**Calculated surface energy and mean nearest-neighbour distance of films that contain cobalt**

Using UPET with PET-OMat-S, surface energy and mean nearest-neighbour distance were computed for 9 films that contain cobalt, and these values make up the table below.

| crystal | crystal structure | film | surface energy (J/m²) | mean nearest-neighbour distance (Å) |
|---|---|---|---|---|
| CoNiB2(110) | Amm2 | 4.1 Å | 1.7 | 1.8894 |
| CoNiSi(100) | Pmn2_1 | 5.5 Å | 2.2 | 2.3026 |
| Al4Co3(010) | Cm | 5.4 Å | 2.0 | 2.3610 |
| CoNiSi2(100) | Pmn2_1 | 9.4 Å | 1.9 | 2.2526 |
| NaCoF4(010) | Cmmm | 10.7 Å | 0.2 | 1.9713 |
| Co2NiIr(100) | P2_1/m | 15.4 Å | 2.5 | 2.4548 |
| Co3Ag(100) | Pmmn | 4.1 Å | 1.5 | 2.4146 |
| Al2CoNi(010) | Pmc2_1 | 4.9 Å | 1.4 | 2.3434 |
| Al7Co(110) | P2/m | 9.6 Å | 0.6 | 2.5413 |

No clear connection between surface energy and mean nearest-neighbour distance can be read from these values.